Below are 9 point defects in crystals that contain tantalum with their maximum gap near the Fermi level, change in volume per atom, distance to the site's neighbours and maximum atomic spin moment. The values come from calculations with r2SCAN, run in the unnamed plane-wave code.

| crystal | crystal structure | defect | max. gap near the Fermi level (eV) | change in volume (%) | mean distance to neighbours (Å) | max. spin moment of an atom (μB) |
|---|---|---|---|---|---|---|
| Ba5Ta4O15 | P-3m1 | Cs-doped, cell of 24 atoms | 3.490 | 1.017 | 2.92 | 0.11 |
| K3TaO8 | I-42m | Sr-doped, cell of 24 atoms | 2.049 | −0.941 | 2.52 | 0.12 |
| YScTa2O8 | P2 | 12.5% F | 3.214 | 0.304 | 2.23 | 0.13 |
| Ta3NbN4O4 | Cm | 8.33% C | 1.219 | 0.658 | 2.00 | 0.36 |
| TaInO4 | P2/c | 3.12% P | 1.393 | 2.485 | 2.43 | 0.45 |
| Y2TaNbO8 | C2 | N-doped, cell of 24 atoms | 2.440 | 0.679 | 1.98 | 0.58 |
| Na2TaNbO6 | R3 | N-doped, cell of 30 atoms | 1.100 | 0.783 | 2.04 | 0.61 |
| Sr4TaAlO8 | C2/m | 12.5% N | 2.006 | 1.504 | 2.07 | 0.63 |
| Ta2O5 | Pmmn | 25% Al | 1.542 | −3.732 | 1.91 | 0.97 |

The distance to the site's neighbours and the maximum atomic spin moment tend to run opposite. A larger distance to the site's neighbours usually comes with a smaller maximum atomic spin moment. Not every pair fits. For Sr4TaAlO8 with 12.5% N the distance to the site's neighbours is 2.07 Å, for Ta3NbN4O4 with 8.33% C it is 2.00 Å, so Sr4TaAlO8 with 12.5% N has the larger distance to the site's neighbours. Its maximum atomic spin moment, 0.63 μB, is still larger than that of Ta3NbN4O4 with 8.33% C, 0.36 μB.